### Computed values of electron affinity, band gap and in-plane Young's modulus for sheets that contain bromine

Calculations with PBEsol in GPAW give the electron affinity, band gap and in-plane Young's modulus listed below for 7 sheets that contain bromine.

```
crystal    electron affinity (eV)  band gap (eV)  in-plane Young's modulus (N/m)
ZnGeBr6                      5.36          1.526                           22.35
GeSnPBr                      4.42          0.785                           64.20
Mg3Br4Cl2                    2.39          5.158                           34.72
YBrO                         2.53          4.671                          111.70
ZnCdBr4                      3.64          3.396                           30.30
AgBr                         4.58          1.751                            9.88
ZnSiBr6                      4.36          2.397                           24.83
```

The table shows a tendency for the electron affinity to be smaller in crystals whose band gap is larger. The tendency does not hold for every pair. For ZnGeBr6, the band gap is larger than for GeSnPBr (1.526 eV and 0.785 eV), but the electron affinity is larger (5.36 eV and 4.42 eV). Among these crystals, the band gap of Mg3Br4Cl2 is the largest, at 5.158 eV. That of GeSnPBr is the smallest, at 0.785 eV.